# Calculated electron affinity, minimum direct gap and ionisation energy for films with (001) faces that contain germanium

For this table I ran VASP with HSE06 on 12 films with (001) faces that contain germanium and took their electron affinity, minimum direct gap and ionisation energy from the output. The crystal structures I started from were relaxed with PBE.

| crystal | crystal structure | film | electron affinity (eV) | minimum direct gap (eV) | ionisation energy (eV) |
|---|---|---|---|---|---|
| GeO2(001) | P4_12_12 | 9.1 Å | 5.589 | 3.75 | 9.34 |
| TiGe2O6(001) | C2 | 5.9 Å | 4.521 | 4.51 | 8.95 |
| Ge2Sn3O10(001) | – | 8 Å, Ge at the surface | 6.687 | 2.14 | 8.66 |
| GeSnO4(001) | P2/c | 10.1 Å | 6.382 | 2.23 | 8.61 |
| SiGeO4(001) | P2_1/c | 9.4 Å | 4.122 | 4.37 | 8.49 |
| Ge5S2O8(001) | – | 9 Å, S at the surface | 5.032 | 2.73 | 7.75 |
| Si2GeO6(001) | – | 8 Å, Ge at the surface | 4.724 | 2.86 | 7.59 |
| Ge5Se2O8(001) | – | 9 Å, Se at the surface | 4.740 | 2.35 | 7.07 |
| Si2GeN4(001) | P2_1/m | 13.6 Å | 3.958 | 2.67 | 6.60 |
| Ge(001) | diamond | 4.3 Å, H-capped | 3.045 | 2.94 | 5.98 |
| Si3Ge(001) | Cmcm | 7.8 Å, H-capped | 3.207 | 1.91 | 5.12 |
| Ru2SiGe(001) | P2_1 | 9.7 Å | 4.508 | 0.56 | 4.92 |

Of all the crystals here, Ge2Sn3O10(001) has the largest electron affinity, 6.687 eV, and Ge(001) the smallest electron affinity, 3.045 eV. I see a general trend: a larger electron affinity usually comes with a higher ionisation energy.

Ge5S2O8(001) and TiGe2O6(001) don't fit the trend. Although Ge5S2O8(001) has the larger electron affinity (5.032 eV versus 4.521 eV), its ionisation energy is lower: 7.75 eV against 8.95 eV. The 8 crystals that contain oxygen have a mean electron affinity of 5.225 eV. For the others it is 3.679 eV. The ionisation energy of TiGe2O6(001) is 8.95 eV and that of Ru2SiGe(001) is 4.92 eV, even though their electron affinities are nearly equal (4.521 eV and 4.508 eV).